### Crystals of two elements: density of states near the Fermi level and elastic constant C11

This table holds the density of states near the Fermi level and elastic constant C11 of 6 crystals of two elements. The numbers come from GAM calculations run in VASP.

```
crystal           DOS within 0.2 eV of the Fermi level (states/eV per atom)  C11 (GPa)
GaP (rock salt)                                                       0.556      124.5
PdSi2 (fluorite)                                                      0.298      137.9
ScP (rock salt)                                                       0.127      200.5
HfIr (P4/mmm)                                                         0.798      279.1
TiP (rock salt)                                                       0.625      326.2
VIr (P4/mmm)                                                          1.099      515.8
```

Of all crystals in the table, VIr has the highest density of states near the Fermi level (1.099 states/eV per atom). ScP has the lowest density of states near the Fermi level (0.127 states/eV per atom). As a rule, a higher density of states near the Fermi level comes with a higher elastic constant C11. There may be exceptions. The trend is not strict. For GaP the density of states near the Fermi level is 0.556 states/eV per atom, for ScP it is 0.127 states/eV per atom. So GaP has the higher density of states near the Fermi level. But the elastic constant C11 of GaP (124.5 GPa) is lower than that of ScP (200.5 GPa). 3 crystals in the table contain phosphorus. Their mean density of states near the Fermi level is 0.436 states/eV per atom. For the others, the mean is 0.732 states/eV per atom.